Calculated volume per atom and transverse speed of sound of crystals that contain indium

The table below listed the volume per atom and transverse speed of sound of 8 crystals that contain indium, all calculated with PET-MAD-S 1.6 in UPET.

| crystal | structure | volume per atom (Å³) | transverse speed of sound (km/s) |
|---|---|---|---|
| MgIn | R-3m | 22.72 | 1.8 |
| Al3GaIn2P6 | P31m | 22.10 | 3.4 |
| Ga2InCu3Se3S3 | P31m | 21.34 | 2.1 |
| InCuSn | I4/mmm | 21.05 | 1.5 |
| AlInS3 | R32 | 19.68 | 3.2 |
| AlIn2F9 | P-3m1 | 15.47 | 3.4 |
| Sc5InN6 | P2/m | 11.51 | 5.3 |
| Sc2Ga2InN5 | R-3m | 10.76 | 4.2 |

When the crystals were compared by transverse speed of sound and by volume per atom, a higher transverse speed of sound was mostly matched by a smaller volume per atom. For Al3GaIn2P6 compared with InCuSn, the tendency was reversed. The transverse speed of sound was 3.4 km/s against 1.5 km/s, while the volume per atom was 22.10 Å³ against 21.05 Å³, so Al3GaIn2P6 had the higher transverse speed of sound and still the larger volume per atom. The transverse speed of sound was highest for Sc5InN6 and lowest for InCuSn, with values of 5.3 km/s and 1.5 km/s.